Bromine-doped crystals: calculated distance to the site's neighbours and substitution energy

The table below gives the distance to the site's neighbours and substitution energy for 14 bromine-doped crystals. All values were obtained from r2SCAN calculations carried out in the unnamed plane-wave code.

| crystal | crystal structure | defect | mean distance to neighbours (Å) | substitution energy (eV) |
|---|---|---|---|---|
| Pb4TeSeS2 | R3m | Br-doped, cell of 32 atoms | 3.2259 | 0.199 |
| Ag2HgSnSe2S2 | C2 | Br-doped, cell of 32 atoms | 2.9147 | 0.207 |
| Na3ClO | Pm-3m | Br-doped, cell of 40 atoms | 3.1865 | 0.263 |
| Sn3Te2Se | P-3m1 | Br-doped, cell of 24 atoms | 3.1810 | 0.384 |
| LaMo6S8 | R-3 | Br-doped, cell of 30 atoms | 2.6959 | 0.548 |
| BaScCuSe3 | Cmcm | Br-doped, cell of 36 atoms | 2.8487 | 0.807 |
| Cu2AgPS4 | Pmn2_1 | Br-doped, cell of 32 atoms | 2.6474 | 0.866 |
| Nb3Se4 | P6_3/m | Br-doped, cell of 42 atoms | 2.8254 | 0.887 |
| InCuSe2 | I-42d | Br-doped, cell of 32 atoms | 2.8261 | 0.950 |
| Ga2CuAsSe2 | I-4m2 | Br-doped, cell of 30 atoms | 2.6905 | 1.139 |
| Y2TaNbO8 | C2 | Br-doped, cell of 24 atoms | 2.5635 | 5.666 |
| GaN | zinc blende | Br-doped, cell of 32 atoms | 2.5548 | 5.735 |
| WSi2 | P6_222 | Br-doped, cell of 27 atoms | 2.7293 | 5.775 |
| SrTiO3 | cubic perovskite | Br-doped, cell of 40 atoms | 2.3320 | 6.117 |

In general, the substitution energy decreases as the distance to the site's neighbours increases, so that a larger distance to the site's neighbours mostly goes with a lower substitution energy. Comparing Br-doped InCuSe2 and Br-doped LaMo6S8 shows a deviation from this behaviour, since Br-doped InCuSe2 combines a larger distance to the site's neighbours (2.8261 Å against 2.6959 Å) with a substitution energy that is higher (0.950 eV against 0.548 eV). A comparison of Br-doped LaMo6S8 and Br-doped WSi2 reveals a clear difference in substitution energy (0.548 eV and 5.775 eV) despite nearly equal values of the distance to the site's neighbours (2.6959 Å and 2.7293 Å).